The maximum zone-centre phonon frequency without LO shift, Fermi velocity and density of 9 crystals of space group P4/mmm were obtained from r2SCAN calculations performed with the unnamed code and are collected in the table. The mean atomic mass is not a result of the calculations but follows directly from the chemical formula.

```
crystal  mean atomic mass (u)  max. phonon at Γ, no LO shift (cm⁻¹)  mean Fermi velocity (×10⁵ m/s)  density (g/cm³)
Cd2AsH                   75.2                                551.47                             8.1             6.81
Rh2WMo                  121.4                                220.35                             7.4            13.85
PtIr                    193.7                                188.90                             4.7            21.82
NiCu2Hg                  96.6                                216.56                             5.8            12.03
CaCuSe2                  65.4                                236.39                             7.5             4.73
AgRu3                   102.8                                202.16                             3.8            11.81
Co2AgW                  102.4                                274.22                             2.1            13.10
Al3Co                    35.0                                326.95                             6.3             4.21
Ti2AlIr                  78.7                                329.50                             3.4             8.49
```

The extremes of the maximum zone-centre phonon frequency without LO shift are given by Cd2AsH with 551.47 cm⁻¹ at the upper end and by PtIr with 188.90 cm⁻¹ at the lower end. A tendency is observed for the maximum zone-centre phonon frequency without LO shift to be lower where the mean atomic mass is higher. Cd2AsH goes against this: its mean atomic mass is higher than that of Al3Co (75.2 u against 35.0 u), yet its maximum zone-centre phonon frequency without LO shift is higher (551.47 cm⁻¹ against 326.95 cm⁻¹).